Screening results: maximum zone-centre phonon frequency without LO shift, density and minimum optical phonon frequency for crystals that contain tantalum

Using UPET with PET-OMAD-S, we computed the maximum zone-centre phonon frequency without LO shift, density and minimum optical phonon frequency for a set of 13 crystals that contain tantalum, listed in the table that follows. Mean atomic masses are included for reference. They come from the formulas, not from the calculations.

<table>
<tr><th>crystal</th><th>max. phonon at Γ, no LO shift (cm⁻¹)</th><th>density (g/cm³)</th><th>mean atomic mass (u)</th><th>min. optical phonon at Γ (cm⁻¹)</th></tr>
<tr><td>BaTaTe3 (P6_3/mmc)</td><td>170</td><td>7.598</td><td>140</td><td>-27</td></tr>
<tr><td>Ta2Nb2Bi3As (C2)</td><td>241</td><td>12.296</td><td>156</td><td>41</td></tr>
<tr><td>Ta3ZnMo3Ge (R3)</td><td>252</td><td>12.828</td><td>121</td><td>103</td></tr>
<tr><td>TiTa4Ru5 (P4/mmm)</td><td>285</td><td>13.964</td><td>128</td><td>46</td></tr>
<tr><td>Ti5Ta (P-62m)</td><td>286</td><td>6.886</td><td>70</td><td>111</td></tr>
<tr><td>ScTaCd2As2 (F222)</td><td>296</td><td>9.012</td><td>100</td><td>47</td></tr>
<tr><td>Li2ScTaS4 (P2/m)</td><td>383</td><td>4.691</td><td>46</td><td>119</td></tr>
<tr><td>LuTaS2 (P-6m2)</td><td>395</td><td>8.598</td><td>105</td><td>-50</td></tr>
<tr><td>TaN (P6_3/mmc)</td><td>568</td><td>15.219</td><td>97</td><td>92</td></tr>
<tr><td>Ta2CS (R-3m)</td><td>694</td><td>12.540</td><td>101</td><td>142</td></tr>
<tr><td>TaMo3C4 (Cmmm)</td><td>709</td><td>10.346</td><td>65</td><td>-182</td></tr>
<tr><td>TaAl2BiO8 (P2)</td><td>791</td><td>7.578</td><td>48</td><td>118</td></tr>
<tr><td>Ta2NbSi3C6 (P3m1)</td><td>805</td><td>6.928</td><td>51</td><td>52</td></tr>
</table>

At the top of the range, the maximum zone-centre phonon frequency without LO shift of Ta2NbSi3C6 is highest, at 805 cm⁻¹. At the bottom sits BaTaTe3, with 170 cm⁻¹. On the whole, the maximum zone-centre phonon frequency without LO shift and the mean atomic mass run against each other: where the maximum zone-centre phonon frequency without LO shift is higher, the mean atomic mass tends to be lower. Compare LuTaS2 with Ti5Ta: the maximum zone-centre phonon frequency without LO shift is higher for LuTaS2 (395 cm⁻¹ against 286 cm⁻¹), while the mean atomic mass is higher (105 u against 70 u). Ta2CS does not follow the tendency either. Its maximum zone-centre phonon frequency without LO shift of 694 cm⁻¹ is higher than the 383 cm⁻¹ of Li2ScTaS4, while its mean atomic mass of 101 u is higher than that of Li2ScTaS4, which is 46 u. Close in maximum zone-centre phonon frequency without LO shift (285 cm⁻¹ and 286 cm⁻¹), TiTa4Ru5 and Ti5Ta still end up well apart in mean atomic mass (128 u and 70 u). For the 3 entries that contain carbon, the mean maximum zone-centre phonon frequency without LO shift comes to 736 cm⁻¹, while the remaining crystals average 367 cm⁻¹.

In the phonon table, a negative frequency stands for an imaginary one. It means the structure is not stable in this form.